Point defects in crystals that contain tellurium: calculated maximum shift of a host atom and maximum gap near the Fermi level

The table lists the maximum shift of a host atom and maximum gap near the Fermi level of 8 point defects in crystals that contain tellurium, as calculated with PBEsol in GPAW.

```
crystal      crystal structure                                                       defect  max. shift of a host atom (Å)  max. gap near the Fermi level (eV)
CdHgTeS                    R3m                            Cd interstitial, cell of 29 atoms                            1.6                                0.32
Na2Li2TeSe                 R3m                                 Te vacancy, cell of 23 atoms                            0.6                                0.77
CrGeTe3                      –                   Te-on-Cr antisite, sheet, cell of 30 atoms                            0.3                                0.41
Ge3Sn3TeSe5               P3m1            Ge-on-Sn antisite (site 2 of 3), cell of 36 atoms                            0.1                                0.22
Ge3Te2S                     Cm                   Te vacancy (site 2 of 2), cell of 23 atoms                            0.8                                0.38
ZnCd5Te6                  P31m            Zn-on-Cd antisite (site 2 of 2), cell of 36 atoms                            0.1                                0.74
BiSbTe2Se                    –  Se vacancy (next to 2 Bi and 4 Sb), sheet, cell of 19 atoms                            0.2                                0.40
MnBi2Te4                     –                          Mn vacancy, sheet, cell of 27 atoms                            0.2                                0.29
```

The maximum gap near the Fermi level and the maximum shift of a host atom show no clear relation in this table.